Table 1 gives calculated values of densities of states near the Fermi level for 13 crystals that contain hafnium. The calculations used LDA and were run in GPAW. The crystal structures were relaxed beforehand with PBEsol. The mean atomic mass is included for reference. It is obtained from the formula rather than computed.

| crystal | structure | DOS within 0.2 eV of the Fermi level (states/eV per atom) | mean atomic mass (u) |
|---|---|---|---|
| HfRu | CsCl type | 0.24 | 140 |
| KLaHfNbO6 | F-43m | 0.26 | 55 |
| HfTaC2 | P4/mmm | 0.27 | 96 |
| HfTiSi2 | Pmc2_1 | 0.27 | 71 |
| HfTa2C3 | P-3m1 | 0.28 | 96 |
| ZrHf3N4 | Pm-3m | 0.31 | 85 |
| HfTiW2Si4 | Pm | 0.35 | 88 |
| HfTi3N4 | Cmmm | 0.41 | 47 |
| HfTaNiSi2 | I-4m2 | 0.87 | 95 |
| HfMo | WC type | 0.89 | 137 |
| HfCoBi | half-Heusler | 0.89 | 149 |
| HfTa2O6 | I4/mmm | 0.97 | 71 |
| HfV | WC type | 1.57 | 115 |

At 1.57 states/eV per atom, the density of states near the Fermi level of HfV is the highest in the set. At 0.24 states/eV per atom, that of HfRu is the lowest. The table shows no clear relation between the density of states near the Fermi level and the mean atomic mass.